# Computed values of maximum atomic spin moment and surface energy for films with (110) faces

For 13 films with (110) faces, the maximum atomic spin moment and surface energy were calculated with PBEsol, using the unnamed plane-wave code, and the results are collected in the following table.

| crystal | crystal structure | film | max. spin moment of an atom (μB) | surface energy (J/m²) |
|---|---|---|---|---|
| TiAlAg2(110) | P4/mmm | 6.3 Å | 0.5 | 1.4 |
| NiAsO4(110) | I4_1md | 13.2 Å | 0.8 | 0.7 |
| TiAu(110) | Pmma | 6.1 Å | 0.9 | 1.8 |
| Al5CoRu4(110) | P4/mmm | 4.2 Å | 1.1 | 2.6 |
| NbVO4(110) | I4_1md | 9.4 Å | 1.4 | 1.0 |
| CoNiCu(110) | I4mm | 8.7 Å | 1.9 | 2.5 |
| Fe3Sn(110) | Fm-3m | 4.2 Å | 2.4 | 1.6 |
| Fe5CoNi4(110) | P2/m | 6.4 Å | 2.9 | 2.9 |
| MnAlCo2(110) | Heusler | 8.0 Å | 3.0 | 2.7 |
| FeRu2Pb(110) | Heusler | 6.6 Å | 3.0 | 1.6 |
| MnGaCo2(110) | Heusler | 6.0 Å | 3.1 | 2.5 |
| V2Mn2O7(110) | C2/m | 10.0 Å | 3.8 | 0.6 |
| EuO(110) | rock salt | 5.3 Å | 6.6 | 1.3 |

Of the crystals listed, EuO(110) has the largest maximum atomic spin moment (6.6 μB), while TiAlAg2(110) has the smallest maximum atomic spin moment (0.5 μB). If the crystals are sorted by surface energy, the values of maximum atomic spin moment show no recognisable trend.